The table below gives the effective hole mass and formation energy of 11 crystals that contain gallium, calculated with r2SCAN in GPAW 26.7.0.

```
crystal     structure  hole mass (mₑ)  formation energy (eV/atom)
CsGaS2           C2/c            2.16                       -1.27
Cs3RbGa4S8         C2            2.08                       -1.26
AlGaTeS2         Imm2            1.67                       -0.88
GaCdS2Cl         P2/m            0.80                       -0.71
GaIn3Cd2S8         C2            0.56                       -0.78
Al5Ga3As8        P3m1            0.25                       -0.56
ZnGaInTe4         I-4            0.25                       -0.49
GaAlSb2        Pmc2_1            0.16                       -0.25
AlGaInAs3        P3m1            0.14                       -0.47
AlGa2SbAs2      I-4m2            0.14                       -0.41
Al2Ga3Sb5          C2            0.13                       -0.26
```

- Crystals with a larger effective hole mass tend to have a lower formation energy.
- GaAlSb2 is an exception: its effective hole mass is larger than that of AlGaInAs3 (0.16 mₑ against 0.14 mₑ), yet its formation energy is higher (-0.25 eV/atom against -0.47 eV/atom).
- Of the crystals listed, 5 contain sulfur. Their mean effective hole mass is 1.45 mₑ, compared with 0.18 mₑ for the others.